For 8 crystals that contain tungsten we ran LAK calculations in VASP. The table shows the resulting minimum direct gaps. The geometries come from an earlier relaxation with rVV10. Unlike the other columns, the mean atomic mass is taken from the formula and not from the calculations.

\begin{tabular}{lrr}
\hline
crystal & mean atomic mass (u) & minimum direct gap (eV) \\
\hline
WTe2 (R3m) & 146.35 & 1.143 \\
WMoTe2Se2 (P-6m2) & 115.49 & 0.630 \\
WSe2 (R3m) & 113.93 & 1.653 \\
WSe2 (P6\_3/mmc) & 113.93 & 1.573 \\
W3MoSe8 (P-6m2) & 106.60 & 1.253 \\
WMoTe2S2 (P3m1) & 99.85 & 1.255 \\
WS2 (R3m) & 82.65 & 1.934 \\
WO2 (R3m) & 71.95 & 1.695 \\
\hline
\end{tabular}

WS2 comes out on top in minimum direct gap, at 1.934 eV, while WMoTe2Se2 sits at the bottom with 0.630 eV. On the whole, a higher mean atomic mass goes with a smaller minimum direct gap in this table. Expect some exceptions. Not every pair follows this. For WSe2 (R3m) the mean atomic mass is 113.93 u and the minimum direct gap is 1.653 eV. For WMoTe2S2 they are 99.85 u and 1.255 eV. So the higher mean atomic mass here comes with the larger minimum direct gap. Averaged over the 3 crystals that contain tellurium, the minimum direct gap is 1.009 eV, compared with 1.622 eV for the rest.